# Density of states near the Fermi level and defect formation energy of point defects in crystals that contain silicon

The table below gives density of states near the Fermi level and defect formation energy for 15 point defects in crystals that contain silicon, all calculated with r2SCAN using VASP.

```
crystal    crystal structure                                                       defect  DOS within 0.4 eV of the Fermi level (states/eV per atom)  defect formation energy (eV)
BaSi2              CdI2 type                            Ba interstitial, cell of 55 atoms                                                        0.3                           5.5
W2MoSi6                 Fmmm                           Si-on-W antisite, cell of 27 atoms                                                        0.2                           5.1
Si4GeC3                 Amm2                            Ge interstitial, cell of 49 atoms                                                        0.1                           4.9
Pt2SiGe               Pmc2_1                            Ge interstitial, cell of 33 atoms                                                        0.3                           4.1
Si6GeC5                 Pmm2                    C vacancy (site 3 of 3), cell of 47 atoms                                                        0.1                           4.1
HfTi7Si8                  Pm                   Ti vacancy (site 1 of 7), cell of 31 atoms                                                        0.4                           3.5
WMoSi2Ge2               P4mm                                 Mo vacancy, cell of 23 atoms                                                        0.2                           3.4
TaAlSiC                  R3m                                 Ta vacancy, cell of 27 atoms                                                        0.3                           3.1
SiGe7Sn2                  Cm                  Sn vacancy (next to 4 Ge), cell of 29 atoms                                                        0.2                           2.7
Pd5PtSi3                Amm2  Pd-on-Si antisite (next to 8 Pd and 1 Pt), cell of 36 atoms                                                        0.3                           2.5
Si2Ge7Sn5                R3m                             H interstitial, cell of 43 atoms                                                        0.1                           1.9
TaSi2C3                 P3m1            Ta-on-Si antisite (site 4 of 4), cell of 48 atoms                                                        0.2                           0.6
CoNiSi4                 R-3m                          Co-on-Ni antisite, cell of 24 atoms                                                        0.2                          −0.1
Si2GeSnC2               P3m1                          Si-on-Sn antisite, cell of 24 atoms                                                        0.1                          −1.0
Si4Sn3C3                 R3m                    C vacancy (site 3 of 3), cell of 29 atoms                                                        0.2                          −2.1
```

Knowing the density of states near the Fermi level of a crystal here tells you little about its defect formation energy. The highest defect formation energy in the table belongs to the Ba interstitial in BaSi2 (5.5 eV), the lowest to the C vacancy in Si4Sn3C3 (−2.1 eV).

Defect energies are for neutral defects, with atoms exchanged with the pure elements.